The table lists the density, effective electron mass, maximum zone-centre phonon frequency without LO shift and lattice parameter a of 10 crystals of space group F-43m that contain oxygen, as calculated with PBE in the unnamed plane-wave code.

\begin{tabular}{lrrrr}
\hline
crystal & density (g/cm³) & electron mass (mₑ) & max. phonon at Γ, no LO shift (cm⁻¹) & a (Å) \\
\hline
BaNaLaTeO6 & 6.16 & 2.9 & 722.1 & 8.26 \\
BaLiScTeO6 & 5.52 & 1.2 & 724.5 & 7.92 \\
BeSO4 & 1.92 & 0.7 & 1157.1 & 7.13 \\
CaSO4 & 1.46 & 0.7 & 1075.1 & 8.53 \\
BaLiBiTeO6 & 7.32 & 0.3 & 693.2 & 8.06 \\
BaLiLuTeO6 & 7.17 & 0.4 & 722.1 & 7.95 \\
TiSiO4 & 1.85 & 3.8 & 1051.6 & 7.95 \\
BaSrHfTiO6 & 6.71 & 0.7 & 786.6 & 8.15 \\
BaCaHfTiO6 & 6.22 & 0.7 & 806.1 & 8.11 \\
HgSO4 & 3.20 & 0.4 & 1071.6 & 8.51 \\
\hline
\end{tabular}

Where the density is higher, the maximum zone-centre phonon frequency without LO shift is usually lower. One exception is given by BaSrHfTiO6 and BaNaLaTeO6, with values of density of 6.71 g/cm³ and 6.16 g/cm³ and values of maximum zone-centre phonon frequency without LO shift of 786.6 cm⁻¹ and 722.1 cm⁻¹. Here the crystal with the higher density, BaSrHfTiO6, has the higher maximum zone-centre phonon frequency without LO shift. The 6 crystals that contain barium have a mean maximum zone-centre phonon frequency without LO shift of 742.4 cm⁻¹, against 1088.8 cm⁻¹ for the remaining crystals.

PBE usually gives volumes slightly larger than measured, and so densities slightly too low. Calculations of this kind do not establish that every one of these crystals can be made. Some of them exist only on paper.